**Computed Poisson's ratio and volume per atom for crystals that contain zinc**

The table lists the calculated Poisson's ratio and volume per atom of 15 crystals that contain zinc, obtained with PET-OMat-S in UPET.

```json
[
  {"crystal": "ZnO (rock salt)", "Poisson's ratio": 0.341, "volume per atom (Å³)": 10.2},
  {"crystal": "MnZn (CsCl type)", "Poisson's ratio": 0.341, "volume per atom (Å³)": 13.6},
  {"crystal": "Mg3Zn2Se2S3 (Cm)", "Poisson's ratio": 0.326, "volume per atom (Å³)": 23.3},
  {"crystal": "Zn2Cd2SeS3 (P3m1)", "Poisson's ratio": 0.326, "volume per atom (Å³)": 24.0},
  {"crystal": "MgZnCd2Te3Se (Pm)", "Poisson's ratio": 0.323, "volume per atom (Å³)": 32.3},
  {"crystal": "Zn5Hg2Te6S (R3m)", "Poisson's ratio": 0.314, "volume per atom (Å³)": 30.2},
  {"crystal": "CeYZn2Cu2P4 (Pm)", "Poisson's ratio": 0.297, "volume per atom (Å³)": 18.2},
  {"crystal": "Zn5HgS6 (P3m1)", "Poisson's ratio": 0.296, "volume per atom (Å³)": 21.2},
  {"crystal": "ZnS (zinc blende)", "Poisson's ratio": 0.292, "volume per atom (Å³)": 20.2},
  {"crystal": "Zn5Te2S3 (I-4m2)", "Poisson's ratio": 0.292, "volume per atom (Å³)": 23.7},
  {"crystal": "Zn4Te2SeS (P1)", "Poisson's ratio": 0.291, "volume per atom (Å³)": 25.6},
  {"crystal": "Cs3K9Zn2Se8 (Cm)", "Poisson's ratio": 0.290, "volume per atom (Å³)": 35.6},
  {"crystal": "YZn (CsCl type)", "Poisson's ratio": 0.252, "volume per atom (Å³)": 22.9},
  {"crystal": "ZnSiSbAs (I2_12_12_1)", "Poisson's ratio": 0.244, "volume per atom (Å³)": 25.2},
  {"crystal": "BaZn2B2 (I4/mmm)", "Poisson's ratio": 0.220, "volume per atom (Å³)": 17.4}
]
```

In the table, the largest volume per atom belongs to Cs3K9Zn2Se8 (35.6 Å³) and the smallest volume per atom to ZnO (10.2 Å³). In this set, the Poisson's ratio does not follow the volume per atom in any clear way. Mg3Zn2Se2S3 and YZn have nearly the same volume per atom (23.3 Å³ and 22.9 Å³) but clearly different values of Poisson's ratio (0.326 and 0.252).

Calculations of this kind do not establish that each of these crystals can be prepared, and some are purely hypothetical.